The following 7 crystals of space group R3m were calculated with PBE in Elk, and the table reports their minimum direct gaps. Structural relaxation was carried out beforehand with PBEsol, and the resulting structures were used without further change. Unlike the other columns, the mean atomic mass is obtained from the formula rather than from the calculations.

```
crystal    minimum direct gap (eV)  mean atomic mass (u)
CsGeBr3                        0.5                  89.1
CsGeCl3                        1.3                  62.4
AlInAs2                        0.6                  72.9
Ga2CS                          1.1                  45.9
CsGeI3                         0.4                 117.2
KNbO3                          3.1                  36.0
Na2Li2SeS                      2.7                  28.5
```

Of all entries, KNbO3 shows the largest minimum direct gap (3.1 eV). At the other end stands CsGeI3, with 0.4 eV. The mean atomic masses and minimum direct gaps broadly run against each other: where the mean atomic mass is higher, the minimum direct gap is mostly smaller.

One departure concerns CsGeCl3 and Ga2CS. The mean atomic mass is 62.4 u for CsGeCl3 and 45.9 u for Ga2CS, while the minimum direct gap is 1.3 eV and 1.1 eV respectively, so the minimum direct gap of CsGeCl3 is larger despite the higher mean atomic mass. Replacing one element by the next one down its group lowers the minimum direct gap at each step: CsGeCl3 1.3 eV, CsGeBr3 0.5 eV, CsGeI3 0.4 eV.